The table that follows gathers 7 crystals that contain tin together with their density and mean nearest-neighbour distance. The values are not measured but calculated, with GFN1-xTB as implemented in tblite. The column of mean atomic masses stands apart from the others: its values follow from the composition alone.

| crystal | structure | mean atomic mass (u) | density (g/cm³) | mean nearest-neighbour distance (Å) |
|---|---|---|---|---|
| GeSn | Pmma | 95.67 | 5.613 | 2.57 |
| Si2Ge3Sn5 | Cm | 86.76 | 5.158 | 2.55 |
| Ge3Sn | R3m | 84.15 | 5.335 | 2.51 |
| SiGe4Sn | Imm2 | 72.89 | 4.806 | 2.50 |
| TiSi2Ge4Sn | P-42m | 64.16 | 4.426 | 2.48 |
| Si4GeSn | C222_1 | 50.61 | 3.543 | 2.45 |
| Si5GeSnC5 | P3m1 | 32.65 | 4.156 | 1.98 |

The ranking by mean atomic mass coincides fully with the ranking by mean nearest-neighbour distance. The largest mean nearest-neighbour distance in the table belongs to GeSn and the smallest to Si5GeSnC5.